Crystals of three elements compared by minimum direct gaps

The table below gives the calculated minimum direct gaps of 8 crystals of three elements, obtained with r2SCAN in VASP. The geometries used here come from an earlier relaxation with LDA. The mean atomic mass is not a calculated result but follows from the formula.

\begin{tabular}{lrr}
\hline
crystal & mean atomic mass (u) & minimum direct gap (eV) \\
\hline
TaNbO5 (Pm) & 50.6 & 3.28 \\
Hf3SnO8 (Amm2) & 65.2 & 3.90 \\
Li2LuCl5 (I4/m) & 45.8 & 5.54 \\
CeOs4P12 (Im-3) & 74.9 & 0.35 \\
ZrHfO4 (I4\_1/a) & 55.6 & 4.83 \\
Cs2SnCl6 (Fm-3m) & 66.4 & 3.04 \\
AlGaO3 (C2/m) & 28.9 & 4.20 \\
In4As3P (Pmm2) & 89.4 & 0.53 \\
\hline
\end{tabular}

Crystals with a higher mean atomic mass tend to have a smaller minimum direct gap. Compare Hf3SnO8 and TaNbO5: 65.2 u against 50.6 u for the mean atomic mass, but 3.90 eV against 3.28 eV for the minimum direct gap, so the minimum direct gap of Hf3SnO8 is larger despite its higher mean atomic mass. At the top end, Li2LuCl5 reaches a minimum direct gap of 5.54 eV, and at the bottom end CeOs4P12 has 0.35 eV.